This table holds the calculated change in volume per atom and density of states near the Fermi level of 12 point defects in crystals that contain germanium. The calculations were done in tblite at the GFN1-xTB level.

| crystal | crystal structure | defect | change in volume (%) | DOS within 0.4 eV of the Fermi level (states/eV per atom) |
|---|---|---|---|---|
| Ge6SnC | P3m1 | In-doped, cell of 32 atoms | -1.5 | 0.129 |
| Ge15Sn | Cm | P-doped, cell of 32 atoms | -0.6 | 0.139 |
| Ge9Sn | R3m | P-doped, cell of 30 atoms | -0.5 | 0.147 |
| Si5Ge3C2 | R3m | In-doped, cell of 30 atoms | 0.5 | 0.166 |
| SiGe4C | P3m1 | Al-doped, cell of 24 atoms | 0.5 | 0.195 |
| Si4Ge3C | P-43m | 6.25% Al | 0.7 | 0.266 |
| SiGe5C2 | P-42m | Al-doped, cell of 32 atoms | 0.8 | 0.181 |
| SiGe4C5 | Cm | Ga-doped, cell of 30 atoms | 0.8 | 0.094 |
| Ge7C | P-43m | N-doped, cell of 32 atoms | 0.9 | 0.175 |
| Si5Ge2SnC2 | R3m | 25% B | 1.5 | 0.221 |
| Ge5C | P-62m | 16.7% As | 3.9 | 0.143 |
| Si6GeC5 | Cm | S-doped, cell of 36 atoms | 4.1 | 0.108 |

Of all crystals here, Ga-doped SiGe4C5 comes out with the lowest density of states near the Fermi level, 0.094 states/eV per atom. At the other end is Si4Ge3C with 6.25% Al, with 0.266 states/eV per atom. Knowing the density of states near the Fermi level of a crystal here does not tell you much about its change in volume per atom.